The lattice parameter c and density of crystals of space group Pnnm from calculation

For 10 crystals of space group Pnnm, the lattice parameter c and density were computed at the LDA level with VASP 6.6.1. The values are given in the table.

```
crystal   c (Å)  density (g/cm³)
SiC      3.0548             3.12
FeS2     3.3269             5.19
InHO2    3.2603             6.40
FeHSe2   3.5791             6.71
FeSe2    3.5243             7.58
CrSb2    3.1187             7.83
PtSi2    2.7887             8.90
OsS2     3.6069             9.28
PtSn2    3.3866            10.72
PtGe2    2.9101            10.91
```

No clear relation between the density and the lattice parameter c was found in this table. Replacing one element by the next heavier member of its group increased the lattice parameter c at each step: PtSi2 2.7887 Å, PtGe2 2.9101 Å, PtSn2 3.3866 Å. A mean lattice parameter c of 3.0285 Å was found for the 3 crystals that contain platinum, and one of 3.3530 Å for the rest.